The table lists the mean nearest-neighbour distance, band gap, work function and density of states near the Fermi level of 7 films that contain phosphorus, calculated with r2SCAN in the unnamed plane-wave code.

```
crystal	crystal structure	film	mean nearest-neighbour distance (Å)	band gap (eV)	work function (eV)	DOS within 0.2 eV of the Fermi level (states/eV per atom)
WP2(010)	Cmc2_1	16.7 Å	2.274	0.0	4.956	0.28
TaAsP(010)	C2/m	10.0 Å	2.445	0.0	4.705	0.25
NbPSe(100)	Immm	8.6 Å	2.457	0.0	4.975	0.46
HfP(11-20)	P6_3/mmc	3.6 Å	2.519	0.0	4.647	0.40
Nb2AsP(010)	Imm2	8.5 Å	2.521	0.0	4.615	0.65
GaInP2(11-20)	R-3m	5.6 Å	2.538	0.0	4.842	0.66
Hf4BiAsP2(11-20)	P-6m2	3.7 Å	2.589	0.0	4.536	0.48
```

Hf4BiAsP2(11-20) had the largest mean nearest-neighbour distance, 2.589 Å, and WP2(010) the smallest, 2.274 Å. A larger mean nearest-neighbour distance tended to go with a higher density of states near the Fermi level. One exception was TaAsP(010): its mean nearest-neighbour distance was larger than that of WP2(010) (2.445 Å against 2.274 Å), yet its density of states near the Fermi level was lower (0.25 states/eV per atom against 0.28 states/eV per atom). With almost equal mean nearest-neighbour distance (2.519 Å for HfP(11-20), 2.521 Å for Nb2AsP(010)), the two differed clearly in density of states near the Fermi level, at 0.40 states/eV per atom and 0.65 states/eV per atom.